## Crystals of space group Cm that contain nitrogen: density and shear modulus

Below are 10 crystals of space group Cm that contain nitrogen. Their density and shear modulus come from calculations with PET-MAD-S 1.6 in UPET. The column with the mean atomic mass needs no calculation. The formula is enough to find it.

```
crystal      density (g/cm³)  mean atomic mass (u)  shear modulus (GPa)
Zr5HfC3N3              7.907                    59                139.2
HfTa2Nb4N7            10.934                    72                125.3
YSc4Al2InN8            4.098                    34                 49.7
Zr2WMo3N6              9.406                    62                142.1
Al3GaPN3               3.668                    28                 88.8
Al2Ga3InN6             5.466                    38                103.3
AlIn5As2N4             6.202                    67                 40.4
Zr4HfTaNbN7            9.288                    65                104.5
Al2Ga2P3N              3.559                    38                 62.0
Ta4VCN4               13.294                    84                223.7
```

Crystals with a higher density mostly have a higher shear modulus as well. This is a trend, not a strict rule. Compare AlIn5As2N4 with Al3GaPN3. The density is higher for AlIn5As2N4 (6.202 g/cm³) than for Al3GaPN3 (3.668 g/cm³). But the shear modulus of AlIn5As2N4 (40.4 GPa) is lower than that of Al3GaPN3 (88.8 GPa). We split the table into two groups. The 5 crystals that contain aluminium have a mean shear modulus of 68.8 GPa. The others average 147.0 GPa. The highest shear modulus belongs to Ta4VCN4, with 223.7 GPa. The lowest shear modulus belongs to AlIn5As2N4, with 40.4 GPa.